Below you will find ionisation energy and band gap of 7 films that contain lithium. The numbers come from LAK calculations run in VASP 6.6.1. The geometries were taken as relaxed with r2SCAN, a different method from the one used for these results.

```
crystal         crystal structure    film  ionisation energy (eV)  band gap (eV)
Li4HN(110)                 I4_1/a   3.4 Å                   2.861           1.27
Li2CN2(100)                I4/mmm   3.7 Å                   5.122           3.81
LiC(100)                     Immm   5.4 Å                   6.262           3.87
Li2GeO3(100)               Cmc2_1   9.7 Å                   6.556           4.62
Li2GePbS4(100)              I-42m  16.2 Å                   6.615           2.34
LiBO2(010)                 P2_1/c   8.7 Å                   6.785           5.89
LiCl(110)               rock salt  14.3 Å                   7.160           5.83
```

Sorting by ionisation energy mostly sorts by band gap as well: crystals with a higher ionisation energy generally show a larger band gap. The trend breaks for Li2GePbS4(100) and LiC(100). With 6.615 eV against 6.262 eV, the ionisation energy of Li2GePbS4(100) is higher, while its band gap of 2.34 eV is smaller than the 3.87 eV of LiC(100). The ionisation energy hardly differs between Li2GeO3(100) (6.556 eV) and Li2GePbS4(100) (6.615 eV), while the band gap clearly does (4.62 eV and 2.34 eV).